### The electron affinity, ionisation energy and band gap of films that contain oxygen

The electron affinity, ionisation energy and band gap of 13 films that contain oxygen are given in the table below. None of these values is measured: each was calculated with RPBE in Quantum ESPRESSO. Prior to the calculations reported here, each structure was relaxed with PBEsol.

| crystal | crystal structure | film | electron affinity (eV) | ionisation energy (eV) | band gap (eV) |
|---|---|---|---|---|---|
| SrCa2O3(001) | – | 14 Å, Sr at the surface | 1.07 | 2.763 | 1.7 |
| NbNO(010) | P2_1/c | 10.0 Å | 2.21 | 2.953 | 0.7 |
| HfO2(010) | P2_1/c | 10.3 Å | 1.85 | 3.431 | 1.6 |
| CaO(001) | – | 14 Å, Ca at the surface | 1.10 | 3.901 | 2.8 |
| Ag2O(111) | Pn-3m | 10.9 Å | 4.31 | 4.761 | 0.4 |
| Ca2MgO3(001) | – | 14 Å, Mg at the surface | 2.38 | 5.354 | 3.0 |
| MgZnO2(11-20) | R3m | 9.7 Å | 3.31 | 5.369 | 2.1 |
| ZrHfO4(110) | I4_1/a | 7.1 Å | 1.98 | 5.630 | 3.7 |
| Al3GaO6(0001) | – | 9 Å, Ga at the surface | 2.20 | 6.195 | 4.0 |
| TiO2(110) | I4_1/amd | 12.0 Å | 4.31 | 6.647 | 2.3 |
| ZrO2(001) | P2_1/c | 10.4 Å | 3.20 | 6.873 | 3.7 |
| Al2O3(11-20) | R-3 | 7.2 Å | 3.43 | 7.100 | 3.7 |
| YVO4(110) | I4_1/amd | 7.5 Å | 4.57 | 7.354 | 2.8 |

YVO4(110) comes out with the largest electron affinity in the table, 4.57 eV, whilst SrCa2O3(001) has the smallest electron affinity, 1.07 eV. Crystals whose electron affinity is larger mostly turn out to have a higher ionisation energy as well.

Ag2O(111) goes against this. Its electron affinity is larger than that of Al3GaO6(0001) (4.31 eV against 2.20 eV), yet its ionisation energy is lower (4.761 eV against 6.195 eV). Another case that does not fit is NbNO(010) against CaO(001). Although NbNO(010) has the larger electron affinity, at 2.21 eV rather than 1.10 eV, its ionisation energy of 2.953 eV is lower than the 3.901 eV calculated for CaO(001). With nearly equal electron affinity, 2.21 eV for NbNO(010) and 2.20 eV for Al3GaO6(0001), the two crystals still have a clearly different ionisation energy, 2.953 eV and 6.195 eV. For the 3 crystals that contain calcium, the average electron affinity comes to 1.52 eV, against 3.14 eV for the remaining crystals.